# Results for crystals of space group P3m1 that contain selenium: lattice parameter a and effective electron mass

For 6 crystals of space group P3m1 that contain selenium, the lattice parameter a and effective electron mass were calculated in the unnamed plane-wave code at the r2SCAN+SOC level and are listed in the table.

```
crystal,a (Å),electron mass (mₑ)
BeCdHgSe3,4.083,0.08
CdHgSnSe3,4.338,0.16
MgCdHgSe3,4.307,0.08
MgCd5Te3Se3,4.468,0.12
ZnCdHgSe3,4.220,0.05
MgPb5Te3Se3,4.310,0.48
```

Sorting by lattice parameter a roughly sorts by effective electron mass too: a larger lattice parameter a mostly goes with a larger effective electron mass. MgCd5Te3Se3 goes against this tendency. Its lattice parameter a is larger than that of MgPb5Te3Se3 (4.468 Å against 4.310 Å), yet its effective electron mass is smaller (0.12 mₑ against 0.48 mₑ). The lattice parameter a is largest for MgCd5Te3Se3 and smallest for BeCdHgSe3, with values of 4.468 Å and 4.083 Å.